The table below lists the density of states near the Fermi level, volume per atom and formation energy of 6 crystals that contain molybdenum, calculated with PBE+D2 in Quantum ESPRESSO.

| crystal | DOS within 0.2 eV of the Fermi level (states/eV per atom) | volume per atom (Å³) | formation energy (eV/atom) |
|---|---|---|---|
| MoN (WC type) | 0.535 | 9.923 | -0.45 |
| MoN (rock salt) | 0.840 | 10.094 | -0.17 |
| NbMo (CsCl type) | 0.586 | 16.817 | -0.13 |
| NbMo (Cmmm) | 0.641 | 16.802 | -0.08 |
| NbMo (P2/m) | 0.638 | 16.843 | -0.07 |
| NbMo (R-3m) | 0.850 | 17.232 | 0.28 |

- With a formation energy of 0.28 eV/atom, NbMo (R-3m) stands at the top of the set. MoN (WC type) stands at the bottom, with -0.45 eV/atom.
- Crystals with a higher formation energy tend to have a larger volume per atom as well, although the trend is not without exceptions.
- NbMo (Cmmm) and NbMo (CsCl type) go against this tendency. NbMo (Cmmm) has the higher formation energy of the two (-0.08 eV/atom against -0.13 eV/atom). Yet its volume per atom is smaller: 16.802 Å³ against 16.817 Å³.